Computed density, formation energy and mean nearest-neighbour distance of crystals of space group I4/mmm that contain chlorine

This table covers 10 crystals of space group I4/mmm that contain chlorine. The columns give density, formation energy and mean nearest-neighbour distance, calculated with rev-vdW-DF2 using VASP. No calculation was needed for the mean atomic mass. The formula gives it.

```
crystal,density (g/cm³),mean atomic mass (u),formation energy (eV/atom),mean nearest-neighbour distance (Å)
Zn3Cu2Cl2O4,5.7,41.65,-0.800,2.135
Mg3Cu2Cl2O4,4.0,30.45,-1.595,2.153
Ca3Cu2Cl2O4,4.0,34.75,-2.179,2.240
Cd2CuCl2O2,6.1,55.89,-0.905,2.312
HgCl,7.1,118.02,-0.624,2.478
Sr3Co2Se5Cl2,4.9,70.54,-1.291,2.616
Na2La2NCl5,3.1,51.51,-1.819,2.745
Na2La2AsCl5,3.0,57.60,-1.928,2.836
Na2La2SbCl5,3.1,62.28,-1.830,2.883
Na2La2BiCl5,3.4,71.00,-1.782,2.896
```

Crystals with a larger mean nearest-neighbour distance mostly have a higher mean atomic mass as well. The tendency does not hold for Na2La2AsCl5 and HgCl. Na2La2AsCl5 has a larger mean nearest-neighbour distance (2.836 Å vs. 2.478 Å). Its mean atomic mass is nonetheless lower (57.60 u vs. 118.02 u). The mean nearest-neighbour distance ranges from 2.135 Å for Zn3Cu2Cl2O4 to 2.896 Å for Na2La2BiCl5.